Values of minimum direct gap, lattice parameter c and volume per atom calculated for crystals with the wurtzite structure

The 11 crystals with the wurtzite structure in the table were treated with r2SCAN in VASP, and their minimum direct gap, lattice parameter c and volume per atom are given as calculated. The mean atomic mass requires no calculation, since the formula alone fixes it.

```
crystal,mean atomic mass (u),minimum direct gap (eV),c (Å),volume per atom (Å³)
LiI,66.9,5.130,7.369,32.7
CuI,95.2,1.727,6.994,27.3
GeS,52.3,1.724,5.546,25.3
AuCl,116.2,0.500,8.243,22.8
CuBr,71.7,0.932,6.580,22.6
SiGe,50.4,0.783,6.463,21.4
LiCl,21.2,6.768,6.195,20.2
BAs,42.9,2.433,5.579,13.7
AgH,54.4,2.463,5.151,11.3
AlN,20.5,4.932,4.976,10.4
SiC,20.0,4.486,5.047,10.3
```

The smallest lattice parameter c, 4.976 Å, belongs to AlN, and the largest, 8.243 Å, to AuCl. Crystals with a larger volume per atom tend to have a larger lattice parameter c as well. Compared with SiGe, GeS has a larger volume per atom (25.3 Å³ against 21.4 Å³) but a smaller lattice parameter c (5.546 Å against 6.463 Å), contrary to the trend. Another counterexample concerns CuI and AuCl. Although CuI has the larger volume per atom of the two (27.3 Å³ versus 22.8 Å³), its lattice parameter c is smaller (6.994 Å versus 8.243 Å). The volume per atom is 22.8 Å³ for AuCl and 22.6 Å³ for CuBr, nearly equal, whereas the lattice parameter c is clearly different at 8.243 Å and 6.580 Å respectively.